This table covers 7 films with (110) faces that contain nitrogen. Its columns show the minimum direct gap, ionisation energy and electron affinity. Each value is the result of a calculation with PBE, done in SIESTA. These calculations start from structures that were already relaxed with PBEsol.

| crystal | crystal structure | film | minimum direct gap (eV) | ionisation energy (eV) | electron affinity (eV) |
|---|---|---|---|---|---|
| Ca3BN3(110) | P4/mmm | 5.0 Å | 1.169 | 2.4 | 1.3 |
| Y2Sc2InN5(110) | I4mm | 7.0 Å | 0.940 | 3.2 | 2.2 |
| ScInN2(110) | P4/mmm | 9.1 Å | 0.634 | 3.6 | 3.5 |
| Li4PC2N3(110) | Amm2 | 4.0 Å | 3.504 | 4.9 | 1.4 |
| Ti2SnBrN3(110) | P4/mmm | 4.3 Å | 0.381 | 5.0 | 4.6 |
| InN(110) | zinc blende | 10.6 Å | 0.536 | 5.1 | 4.6 |
| GaN(110) | zinc blende | 7.9 Å | 1.753 | 5.6 | 4.0 |

The minimum direct gap ranges from 0.381 eV for Ti2SnBrN3(110) up to 3.504 eV for Li4PC2N3(110). As a rule, the electron affinity goes down as the minimum direct gap goes up. It is a tendency, not a law. GaN(110) and Y2Sc2InN5(110) go against the trend. The minimum direct gap is 1.753 eV for GaN(110) and 0.940 eV for Y2Sc2InN5(110). But the electron affinity is 4.0 eV for GaN(110) and 2.2 eV for Y2Sc2InN5(110), so it is larger for GaN(110). On average, the minimum direct gap is 0.703 eV for the 3 crystals that contain indium, and 1.702 eV for the others.